**Computed net spin moment per atom, density and mean nearest-neighbour distance for selected crystals of space group Pm**

In the table, 14 crystals of space group Pm appear with their net spin moment per atom, density and mean nearest-neighbour distance. Each value was calculated with PBEsol in VASP.

| crystal | net moment per atom (μB) | density (g/cm³) | mean nearest-neighbour distance (Å) |
|---|---|---|---|
| ZrHfV2O8 | 0.17 | 3.986 | 1.8666 |
| Co8Si3Ge | 0.15 | 8.314 | 2.2943 |
| Al2Ni2Cu3Ag3 | 0.03 | 8.426 | 2.5374 |
| MnFe2NiB4 | 0.40 | 7.140 | 1.9470 |
| VMnAs2Br2 | 0.66 | 5.717 | 2.4381 |
| Co3Ag3Sn2 | 0.41 | 10.092 | 2.6489 |
| FeRuSiP | 0.10 | 7.366 | 2.2858 |
| CoAg4PdSn2 | 0.14 | 10.412 | 2.7769 |
| Mg2CdCuO4 | 0.12 | 4.710 | 1.9836 |
| ZrTiWMoO8 | 0.14 | 6.623 | 1.9794 |
| CoNi5Cu2 | 0.53 | 9.395 | 2.4337 |
| MgMn2CdO4 | 1.24 | 4.785 | 2.0199 |
| CoNiRhRu | 0.58 | 11.019 | 2.4772 |
| MnCdCu4Si2Se8 | 0.31 | 5.348 | 2.3547 |

Of all entries, CoAg4PdSn2 had the largest mean nearest-neighbour distance (2.7769 Å) and ZrHfV2O8 the smallest mean nearest-neighbour distance (1.8666 Å). When the crystals were compared by density and by mean nearest-neighbour distance, a higher density was mostly matched by a larger mean nearest-neighbour distance. This did not hold for Co8Si3Ge and VMnAs2Br2. Although the density was higher for Co8Si3Ge (8.314 g/cm³) than for VMnAs2Br2 (5.717 g/cm³), the mean nearest-neighbour distance of Co8Si3Ge (2.2943 Å) was smaller than that of VMnAs2Br2 (2.4381 Å).